**The mean nearest-neighbour distance and elastic constant C44 of crystals with the cubic perovskite structure, calculated**

This table holds mean nearest-neighbour distance and elastic constant C44 of 12 crystals with the cubic perovskite structure, all worked out by calculation in VASP 6.6.1 with r2SCAN.

\begin{tabular}{lrr}
\hline
crystal & mean nearest-neighbour distance (Å) & C44 (GPa) \\
\hline
AlInO3 & 1.9851 & 114.43 \\
LaNbO3 & 2.1926 & 11.79 \\
NbPbO3 & 2.1972 & 18.30 \\
SrZrO3 & 2.2470 & 79.67 \\
SrPbO3 & 2.2943 & 54.49 \\
RbBiO3 & 2.3103 & 63.16 \\
BaPbO3 & 2.3375 & 62.48 \\
RbCdBr3 & 2.9826 & 10.67 \\
CsPbCl3 & 3.0591 & 5.35 \\
TlPbBr3 & 3.1797 & 2.65 \\
CsGeI3 & 3.2096 & 10.36 \\
CsPbI3 & 3.4376 & 4.20 \\
\hline
\end{tabular}

A larger mean nearest-neighbour distance tends to go with a lower elastic constant C44, though not in every case. Not every pair follows the tendency. RbBiO3 has a larger mean nearest-neighbour distance than LaNbO3 (2.3103 Å and 2.1926 Å), but its elastic constant C44 is higher (63.16 GPa and 11.79 GPa).